### The formation energy and mean nearest-neighbour distance of some crystals of four elements

We calculated the formation energy and mean nearest-neighbour distance of 13 crystals of four elements with PBEsol. The calculations were run in VASP 6.6.1. The results are in the table. The mean atomic mass is not a calculated result. It follows from the formula.

```
crystal      structure  formation energy (eV/atom)  mean nearest-neighbour distance (Å)  mean atomic mass (u)
Hg4Te2SeS        P-42m                     -0.1448                               2.6556                   146
Si2SnPbC2         P3m1                      0.4585                               2.1004                    68
Y2Pt2BiSb          R3m                     -1.1440                               2.8208                   150
CeLu2YO6           R32                     -3.5288                               2.1724                    67
ScAlCdO4           R3m                     -2.4127                               2.0312                    35
KLaTi2O6         I-42m                     -3.1436                               2.0794                    37
Hg2SiH2O5         Imm2                     -1.2400                               1.5205                    51
Ta3Mo3C4N2          P2                     -0.5757                               2.1898                    76
SrHf2PbO6     P4_2/mcm                     -3.0812                               2.1762                    75
Rb3Ta3B2O12      P-62m                     -2.7056                               1.8532                    51
K3BaSe2Cl       P4/mmm                     -1.5150                               3.1750                    64
Ni2Ru2Si3Ge         Pm                     -0.5319                               2.3542                    60
TiVMnRu           P4mm                     -0.4528                               2.5222                    64
```

The mean nearest-neighbour distance and the mean atomic mass tend to rise together. A crystal with a larger mean nearest-neighbour distance usually has a higher mean atomic mass too. K3BaSe2Cl does not fit the trend when compared with Ta3Mo3C4N2. It has the larger mean nearest-neighbour distance of the two (3.1750 Å and 2.1898 Å). However, its mean atomic mass is lower (64 u and 76 u). The mean nearest-neighbour distance is largest for K3BaSe2Cl, at 3.1750 Å. It is smallest for Hg2SiH2O5, at 1.5205 Å.